### Notes on crystals that contain tantalum: mean nearest-neighbour distance, formation energy and density

We look at 15 crystals that contain tantalum in this table. The mean nearest-neighbour distance, formation energy and density were calculated with WC, using GPAW.

| crystal | structure | mean nearest-neighbour distance (Å) | formation energy (eV/atom) | density (g/cm³) |
|---|---|---|---|---|
| TaAl5 | R32 | 2.74 | −0.19 | 5.43 |
| ScTaO4 | I-4m2 | 1.99 | −3.23 | 6.13 |
| TaWMo2P4 | P-6m2 | 2.37 | −0.08 | 7.90 |
| TaSn | zinc blende | 2.70 | 1.61 | 8.20 |
| TaNiSi | half-Heusler | 2.44 | −0.37 | 10.00 |
| TiTaC | P3m1 | 2.14 | −0.64 | 10.09 |
| TaVC2 | P4/mmm | 2.16 | −0.53 | 10.53 |
| TaNbC2 | P4/mmm | 2.22 | −0.67 | 11.23 |
| TaNbC | P3m1 | 2.18 | −0.61 | 11.50 |
| TaB2 | P6/mmm | 2.00 | −0.69 | 12.35 |
| Ta2WB6 | R-3m | 1.96 | −0.50 | 12.56 |
| TaCuAgPt | Pmmm | 2.72 | 0.02 | 14.55 |
| Ta2WCN2 | P-6m2 | 2.19 | −0.74 | 15.19 |
| Ta4W5 | P-3m1 | 2.74 | −0.11 | 18.37 |
| TaPt | CsCl type | 2.79 | −0.29 | 18.72 |

TaPt has the largest mean nearest-neighbour distance in the table, at 2.79 Å. Ta2WB6 has the smallest mean nearest-neighbour distance, at 1.96 Å. Crystals with a higher formation energy tend to have a larger mean nearest-neighbour distance as well.

Take Ta2WB6 and Ta2WCN2. The formation energy of Ta2WB6 is higher, −0.50 eV/atom against −0.74 eV/atom. But its mean nearest-neighbour distance is smaller, 1.96 Å against 2.19 Å. Compare TaSn with TaPt as well. For TaSn, the formation energy is higher: 1.61 eV/atom against −0.29 eV/atom. The mean nearest-neighbour distance of TaSn is smaller all the same, with 2.70 Å against 2.79 Å.